### Overview of ionisation energy and band gap in films that contain silicon

Below are the ionisation energy and band gap of 15 films that contain silicon. All values were calculated with r2SCAN+D3(BJ) using the unnamed code.

```
crystal          crystal structure                    film  ionisation energy (eV)  band gap (eV)
Si2N2O(010)                      –   8 Å, N at the surface                    6.76            3.6
SiO2(001)                   rutile                   8.0 Å                    7.09            3.5
SiGeO4(010)                   Cmmm                   6.1 Å                    8.33            3.4
Si3N4(0001)                 P6_3/m                   7.3 Å                    5.95            2.4
Zn2SiO4(010)                  Pbam                   4.7 Å                    5.23            2.2
Si6P2N4O3(010)                   –   8 Å, P at the surface                    5.69            1.9
Si5Se2O8(10-10)                  –  7 Å, Se at the surface                    6.39            1.9
Si5S2O8(10-10)                   –   7 Å, S at the surface                    6.91            1.8
Si6Sb2N4O3(010)                  –  8 Å, Sb at the surface                    4.40            1.7
ZnSiN2(11-20)                 P3m1                   4.6 Å                    5.68            1.5
Ga2SiGeO7(010)                  Cm                   4.1 Å                    6.36            1.4
Si6As2N4O3(010)                  –  8 Å, As at the surface                    5.20            1.3
SiSn(10-10)               wurtzite        11.0 Å, H-capped                    4.56            1.0
SiC(100)                      C2/m                  10.0 Å                    4.31            1.0
SiGeSnN4(010)               P2_1/m                   7.8 Å                    5.87            0.5
```

Ionisation energy and band gap tend to rise together here: a larger band gap mostly comes with a higher ionisation energy. One exception is Si6Sb2N4O3(010): its band gap is larger than that of SiGeSnN4(010) (1.7 eV against 0.5 eV), yet its ionisation energy is lower (4.40 eV against 5.87 eV).

Similarly, the band gap of Zn2SiO4(010) (2.2 eV) is larger than that of Ga2SiGeO7(010) (1.4 eV), and yet the ionisation energy of Zn2SiO4(010), 5.23 eV, is lower than the 6.36 eV of Ga2SiGeO7(010). Ionisation energy ranges from 4.31 eV for SiC(100) to 8.33 eV for SiGeO4(010). The 3 crystals that contain germanium have a mean ionisation energy of 6.85 eV, the others one of 5.68 eV.